Below are 11 films with (100) faces. For each, density of states near the Fermi level, mean nearest-neighbour distance, surface energy and band gap were computed with r2SCAN in GPAW 26.7.0.

```
crystal       crystal structure    film  DOS within 0.2 eV of the Fermi level (states/eV per atom)  mean nearest-neighbour distance (Å)  surface energy (J/m²)  band gap (eV)
CoP(100)                   Pnma  10.0 Å                                                        0.5                                 2.18                   2.14            0.0
GaSb(100)                 I-4m2   8.2 Å                                                        0.4                                 2.80                   0.45            0.0
HfVSi(100)               P4/nmm   7.2 Å                                                        0.8                                 2.56                   2.75            0.0
Hf3Si2(100)              P4/mbm  10.5 Å                                                        0.8                                 2.61                   2.49            0.0
Ag5Au4(100)              I4/mmm   8.6 Å                                                        0.3                                 2.84                   1.11            0.0
RuB2(100)                  Pmmn   5.7 Å                                                        0.3                                 1.85                   2.64            0.0
Cd2TeSe(100)             P4/nmm   6.3 Å                                                        0.3                                 2.72                   0.56            0.0
YRh2Si2(100)             I4/mmm   6.0 Å                                                        0.6                                 2.49                   2.04            0.0
LaRhGe3(100)               I4mm   4.4 Å                                                        0.6                                 2.61                   1.07            0.0
NaAlGe(100)              P4/nmm  10.4 Å                                                        0.1                                 2.74                   0.65            0.0
Ti2SiGe(100)             Pmn2_1   3.7 Å                                                        0.7                                 2.53                   1.77            0.0
```

Where the mean nearest-neighbour distance is larger, the surface energy is mostly lower. Compare HfVSi(100) with CoP(100). The mean nearest-neighbour distance is 2.56 Å for HfVSi(100) and 2.18 Å for CoP(100). The surface energy is 2.75 J/m² and 2.14 J/m². So HfVSi(100) has the larger mean nearest-neighbour distance and yet the higher surface energy.